I run PBE calculations in the unnamed code for 8 crystals of space group P-3m1 that contain fluorine, and the table shows the resulting band gap and volume per atom. The mean atomic mass is not a calculated result. It follows from the formula alone.

| crystal | band gap (eV) | mean atomic mass (u) | volume per atom (Å³) |
|---|---|---|---|
| Y3F2 | 0.00 | 60.9 | 22.5 |
| La2AlF | 0.00 | 81.0 | 24.4 |
| SiF | 0.55 | 23.5 | 21.4 |
| Hg3F2 | 0.00 | 128.0 | 20.0 |
| InAgF2 | 0.26 | 65.2 | 18.5 |
| NaF | 5.80 | 21.0 | 13.1 |
| Ca2AgF | 0.00 | 51.8 | 23.9 |
| Y2SiF2 | 0.13 | 48.8 | 18.9 |

As a rule, though not a strict one, a crystal with a larger band gap has a smaller volume per atom. SiF and Y2SiF2 go against this: SiF has the larger band gap (0.55 eV against 0.13 eV), yet its volume per atom is larger, 21.4 Å³ against 18.9 Å³.

The band gaps here come from PBE, which usually underestimates them compared with measurement.